Volume per atom and density of states near the Fermi level of crystals that contain zinc

This table collects calculated volume per atom and density of states near the Fermi level for 15 crystals that contain zinc, obtained with PBE in GPAW 26.7.0. The mean atomic mass is fixed by the formula of each crystal.

| crystal | structure | volume per atom (Å³) | DOS within 0.2 eV of the Fermi level (states/eV per atom) | mean atomic mass (u) |
|---|---|---|---|---|
| KZn2Ga2 | P4/nmm | 22.12 | 0.455 | 62 |
| ZnCdSi | P-6m2 | 19.43 | 0.401 | 69 |
| VZn2Al | P4/mmm | 14.13 | 0.349 | 52 |
| Mn3ZnN | Pm-3m | 10.89 | 0.800 | 49 |
| MgZn | CsCl type | 17.98 | 0.329 | 45 |
| ZnCd2 | I4/mcm | 20.42 | 0.299 | 97 |
| ZnNi3Si | Pm-3m | 14.73 | 0.600 | 54 |
| SrZn2 | cubic Laves | 23.07 | 0.716 | 73 |
| ZnNi3N | Pm-3m | 10.67 | 0.674 | 51 |
| LiZn2Au | Heusler | 15.13 | 0.258 | 84 |
| Zn2AuGe2 | Ccc2 | 18.64 | 0.354 | 95 |
| Zr3Zn | Pmm2 | 21.07 | 1.077 | 85 |
| Mg2ZnAg | Heusler | 18.22 | 0.284 | 55 |
| ZnNi3C | Pm-3m | 10.72 | 0.836 | 51 |
| ZnSn | I-4m2 | 22.96 | 0.535 | 92 |

Crystals with a larger volume per atom tend to have a higher mean atomic mass. KZn2Ga2 has a larger volume per atom than Zn2AuGe2, 22.12 Å³ against 18.64 Å³. Its mean atomic mass is nevertheless lower, 62 u against 95 u. Of all entries, SrZn2 has the largest volume per atom (23.07 Å³) and ZnNi3N the smallest volume per atom (10.67 Å³).